All 10 crystals that contain silver in the table were run through UPET 0.3.1 with PET-OMat-S to obtain their formation energy and mean nearest-neighbour distance.

```json
[
  {"crystal": "AlCu2Ag", "structure": "R-3m", "formation energy (eV/atom)": -0.079, "mean nearest-neighbour distance (Å)": 2.550},
  {"crystal": "AlAg", "structure": "WC type", "formation energy (eV/atom)": -0.057, "mean nearest-neighbour distance (Å)": 2.802},
  {"crystal": "Ag8Au", "structure": "I4/mmm", "formation energy (eV/atom)": -0.026, "mean nearest-neighbour distance (Å)": 2.932},
  {"crystal": "Co2CuAgSn4", "structure": "P2/m", "formation energy (eV/atom)": -0.005, "mean nearest-neighbour distance (Å)": 2.599},
  {"crystal": "AlAg", "structure": "CsCl type", "formation energy (eV/atom)": 0.026, "mean nearest-neighbour distance (Å)": 2.792},
  {"crystal": "Cd4CuAg7", "structure": "P-3m1", "formation energy (eV/atom)": 0.036, "mean nearest-neighbour distance (Å)": 2.766},
  {"crystal": "Cu3Ag3Sn2", "structure": "R-3m", "formation energy (eV/atom)": 0.069, "mean nearest-neighbour distance (Å)": 2.705},
  {"crystal": "Ca2Ag2TeC", "structure": "P-6m2", "formation energy (eV/atom)": 0.079, "mean nearest-neighbour distance (Å)": 2.710},
  {"crystal": "Ag3Au3Sb2", "structure": "R3m", "formation energy (eV/atom)": 0.096, "mean nearest-neighbour distance (Å)": 2.921},
  {"crystal": "CoNi3Ag4", "structure": "R3m", "formation energy (eV/atom)": 0.279, "mean nearest-neighbour distance (Å)": 2.646}
]
```

CoNi3Ag4 has the highest formation energy of the set, 0.279 eV/atom, while the lowest formation energy is that of AlCu2Ag, −0.079 eV/atom. Across these crystals, formation energy and mean nearest-neighbour distance do not follow each other in any evident way.